## Change in volume per atom and distance to the site's neighbours of point defects in crystals that contain cobalt

For 16 point defects in crystals that contain cobalt we have calculated the change in volume per atom and distance to the site's neighbours with PET-OMat-S, using UPET 0.3.1, and the results are collected in the following table.

<table>
<tr><th>crystal</th><th>crystal structure</th><th>defect</th><th>change in volume (%)</th><th>mean distance to neighbours (Å)</th></tr>
<tr><td>CoRu6Mo3</td><td>P3m1</td><td>16.7% Cr</td><td>-1.4</td><td>2.70</td></tr>
<tr><td>CoSi</td><td>CsCl type</td><td>6.25% Zn</td><td>1.6</td><td>2.52</td></tr>
<tr><td>Fe7CoNi6</td><td>P4/mmm</td><td>8.33% Cu</td><td>0.4</td><td>2.54</td></tr>
<tr><td>Al4CoNi3</td><td>Fmmm</td><td>12.5% Cd</td><td>3.7</td><td>2.58</td></tr>
<tr><td>MnCoSb4</td><td>P2/m</td><td>Cu-doped, cell of 24 atoms</td><td>1.1</td><td>2.66</td></tr>
<tr><td>Ga4FeCo3</td><td>P4/mmm</td><td>25% Al</td><td>-0.7</td><td>2.49</td></tr>
<tr><td>Co3NiSi8</td><td>Pm-3m</td><td>Ru-doped, cell of 48 atoms</td><td>1.5</td><td>2.41</td></tr>
<tr><td>Al2CoPt</td><td>P4/mmm</td><td>Ag-doped, cell of 32 atoms</td><td>0.5</td><td>2.82</td></tr>
<tr><td>Fe4CoNi3</td><td>Cmmm</td><td>8.33% Pt</td><td>1.7</td><td>2.58</td></tr>
<tr><td>Fe5Co4Ni</td><td>Cmmm</td><td>20% Mn</td><td>1.2</td><td>2.49</td></tr>
<tr><td>Mn2Co3Ni3</td><td>P-4m2</td><td>8.33% Cu</td><td>0.5</td><td>2.53</td></tr>
<tr><td>FeCo7</td><td>P4/mmm</td><td>14.3% Au</td><td>8.2</td><td>2.61</td></tr>
<tr><td>MnFeCo3Ni3</td><td>P-4m2</td><td>8.33% Cu</td><td>0.3</td><td>2.51</td></tr>
<tr><td>Co</td><td>P6_3/mmc</td><td>2.78% Fe</td><td>0.2</td><td>2.50</td></tr>
<tr><td>Ti2Al3Co</td><td>Pmm2</td><td>16.7% Ga</td><td>-0.5</td><td>2.72</td></tr>
<tr><td>MnFeCo2Ni4</td><td>Pmm2</td><td>12.5% Cu</td><td>0.4</td><td>2.52</td></tr>
</table>

Setting the change in volume per atom beside the distance to the site's neighbours, we see no recognizable trend in the values of this table. The 3 crystals that contain aluminium have a mean distance to the site's neighbours of 2.71 Å, while the remaining ones average 2.54 Å. The distance to the site's neighbours ranges from 2.41 Å for Ru-doped Co3NiSi8 up to 2.82 Å for Ag-doped Al2CoPt.